### Table of density, minimum direct gap and volume per atom: crystals that contain cadmium

We calculated the density, minimum direct gap and volume per atom of 7 crystals that contain cadmium with PBE in VASP and give the results in the table.

```
crystal	density (g/cm³)	minimum direct gap (eV)	volume per atom (Å³)
Mg2CdHgTe4 (Cm)	5.103	0.89	35.5
Be3CdSe2S2 (P3m1)	4.040	2.22	18.6
Zn2Cd5HgSe8 (P3m1)	5.576	0.16	28.4
Ba3CdP2O (P4/mmm)	4.355	0.64	32.8
Zn5Cd5Se8S2 (Cm)	5.094	0.64	25.8
Cd5HgTe6 (P3m1)	5.799	0.21	36.5
Mg2Cd3TeSe4 (Cm)	4.606	1.04	29.9
```

The largest minimum direct gap in the set belongs to Be3CdSe2S2 at 2.22 eV, the smallest to Zn2Cd5HgSe8 at 0.16 eV. Crystals with a higher density mostly have a smaller minimum direct gap, though not in every case. This does not hold for Mg2CdHgTe4 against Ba3CdP2O. With 5.103 g/cm³ its density is higher than the 4.355 g/cm³ of Ba3CdP2O, but its minimum direct gap is larger: 0.89 eV compared with 0.64 eV. Split by whether they contain mercury, the crystals give mean minimum direct gaps of 0.42 eV (the 3 that do) and 1.14 eV (the rest). With PBE, calculated volumes are usually slightly too large. The densities are therefore slightly too low.